The density of states near the Fermi level and substitution energy of 10 point defects in crystals that contain cobalt are listed below. They were computed with the unnamed plane-wave code, using PBEsol.

| crystal | crystal structure | defect | DOS within 0.4 eV of the Fermi level (states/eV per atom) | substitution energy (eV) |
|---|---|---|---|---|
| CoO | R-3m | Cr-doped, cell of 28 atoms | 0.824 | -1.67 |
| Fe8Co3Ni | Pm-3m | As-doped, cell of 24 atoms | 0.889 | -1.66 |
| LiCo2 | P6_3/mmc | Pd-doped, cell of 36 atoms | 0.999 | -0.35 |
| Co | fcc | Be-doped, cell of 27 atoms | 1.123 | -0.26 |
| CoSi | CsCl type | Cu-doped, cell of 32 atoms | 0.622 | -0.10 |
| CoSn2 | I4/mcm | Fe-doped, cell of 24 atoms | 0.619 | 0.35 |
| CoNi2Si6 | Immm | Zn-doped, cell of 36 atoms | 0.189 | 0.57 |
| HfCoNiSi2 | C2/m | Ga-doped, cell of 30 atoms | 0.628 | 1.20 |
| Co5NiS8 | F-43m | Au-doped, cell of 56 atoms | 0.584 | 1.34 |
| Co2NiSi6 | P-3m1 | In-doped, cell of 36 atoms | 0.254 | 1.63 |

As a tendency, the density of states near the Fermi level is lower in crystals whose substitution energy is higher. This does not hold for every pair. Be-doped Co does not fit the pattern when set beside Cr-doped CoO. Its substitution energy is higher (-0.26 eV against -1.67 eV). Its density of states near the Fermi level is higher (1.123 states/eV per atom against 0.824 states/eV per atom). If only the 4 crystals that contain silicon are counted, the mean density of states near the Fermi level is 0.423 states/eV per atom. The other crystals give a mean of 0.840 states/eV per atom. The defect energies assume exchange of atoms with the pure elements. The defects are neutral.